Maximum atomic spin moments across crystals that contain sulfur, calculated values

The table below lists the maximum atomic spin moments of 11 crystals that contain sulfur, which I calculated with r2SCAN in VASP. The crystal structures were relaxed beforehand with PBE+D3(BJ). I derived the mean atomic mass from each formula. It is not an output of the calculations.

```
crystal     structure  max. spin moment of an atom (μB)  mean atomic mass (u)
ReSeS            Imm2                             0.777                    99
TiWTe2S2        P-6m2                             0.189                    92
Pt2Re2SeS7       P3m1                             0.546                    89
ReMo3Se4S4       P3m1                             0.570                    77
NbReW2S8         P3m1                             0.606                    75
Ti3V2Se8S2       P3m1                             1.313                    63
HfVS4            P2/m                             1.234                    60
VSn4SeS9         P3m1                             1.422                    60
V2Sn3Se2S8       P3m1                             1.416                    58
ZrHfV2S8         C2/m                             1.223                    52
Ti2VSe2S4        P3m1                             1.238                    48
```

No crystal in the table exceeds VSn4SeS9 in maximum atomic spin moment (1.422 μB), and none falls below TiWTe2S2 (0.189 μB). Sorting the table by mean atomic mass puts most crystals in roughly the reverse order by maximum atomic spin moment, so a higher mean atomic mass usually means a smaller maximum atomic spin moment. I find that Ti3V2Se8S2 and ZrHfV2S8 break the tendency. Ti3V2Se8S2 has the higher mean atomic mass (63 u to 52 u), while its maximum atomic spin moment, 1.313 μB, is larger than that of ZrHfV2S8, 1.223 μB.